Listed below are the formation energy, elastic constant C11, elastic constant C12 and maximum zone-centre phonon frequency without LO shift of 15 crystals of space group P4/mmm that contain oxygen. All values are calculated, with SevenNet-0 as the method and SevenNet as the program.

\begin{tabular}{lrrrr}
\hline
crystal & formation energy (eV/atom) & C11 (GPa) & C12 (GPa) & max. phonon at Γ, no LO shift (cm⁻¹) \\
\hline
Y2ScClO4 & -3.157 & 166.01 & 67.1 & 575.3 \\
Sr2TiNbO6 & -2.987 & 302.39 & 97.5 & 581.6 \\
LaTiAl2O6 & -2.827 & 341.58 & 176.1 & 952.3 \\
Ba2LiAlO4 & -2.463 & 127.39 & 60.2 & 841.4 \\
CsLaGe2O6 & -1.960 & 222.31 & 103.3 & 537.1 \\
SrSn2PbO6 & -1.808 & 270.34 & 82.1 & 695.5 \\
BaSrRu2O6 & -1.763 & 191.61 & 118.3 & 548.2 \\
BaCaCd2O4 & -1.749 & 198.56 & 122.5 & 513.6 \\
KLaCd2O4 & -1.746 & 149.06 & 88.1 & 474.5 \\
KLaRu2O6 & -1.723 & 216.44 & 112.7 & 534.5 \\
Sr2RuPbO6 & -1.688 & 191.47 & 107.8 & 661.5 \\
Na6IBrO2 & -1.377 & 67.20 & 20.6 & 365.2 \\
K6IBrO2 & -1.359 & 40.27 & 9.7 & 300.1 \\
NaPbO2 & -1.180 & 120.31 & 51.5 & 368.4 \\
NaAgO & -0.762 & 64.23 & 21.8 & 527.3 \\
\hline
\end{tabular}

The highest maximum zone-centre phonon frequency without LO shift in the table belongs to LaTiAl2O6 (952.3 cm⁻¹), the lowest to K6IBrO2 (300.1 cm⁻¹). Where the formation energy is higher, the maximum zone-centre phonon frequency without LO shift is usually lower. Sr2RuPbO6 and CsLaGe2O6 form an exception: the higher formation energy belongs to Sr2RuPbO6 (-1.688 eV/atom, compared with -1.960 eV/atom), whereas its maximum zone-centre phonon frequency without LO shift (661.5 cm⁻¹) is higher than that of CsLaGe2O6 (537.1 cm⁻¹).